### Calculated change in volume per atom and distance to the site's neighbours of point defects in crystals that contain germanium

Below are 10 point defects in crystals that contain germanium with their change in volume per atom and distance to the site's neighbours. The values come from calculations with LDA, run in CP2K.

```
crystal      crystal structure                                             defect  change in volume (%)  mean distance to neighbours (Å)
Ge                        R-3m  12.5% Ga, +1.6% biaxial strain in the (111) plane                 −0.36                           2.4718
SiGe2Sn                  P-4m2                                            12.5% B                 −2.62                           2.1248
Si3Ge                     Pmm2                                           11.1% Ga                  1.31                           2.3936
Si7Ge                     Amm2                         As-doped, cell of 32 atoms                 −0.25                           2.4056
Ge7Sn                     P3m1                         As-doped, cell of 32 atoms                  0.70                           2.5162
SiGe                      P3m1                                           4.17% Sb                  1.15                           2.5889
GeSb2Te2Se2                R3m                          P-doped, cell of 28 atoms                 −2.02                           2.8618
Ge2SnTe2Se                P3m1                          P-doped, cell of 24 atoms                 −1.85                           2.6985
Si3Ge2C                   P3m1                                            12.5% P                 −1.74                           2.2689
ScInGe2Te5                P3m1                                             20% Sb                 −1.04                           2.6675
```

No clear link between distance to the site's neighbours and change in volume per atom appears in these data. Of these crystals, Si3Ge with 11.1% Ga has the largest change in volume per atom, at 1.31 %. SiGe2Sn with 12.5% B has the smallest change in volume per atom, at −2.62 %. The 3 crystals that contain tellurium have a mean change in volume per atom of −1.64 %. The rest average −0.26 %.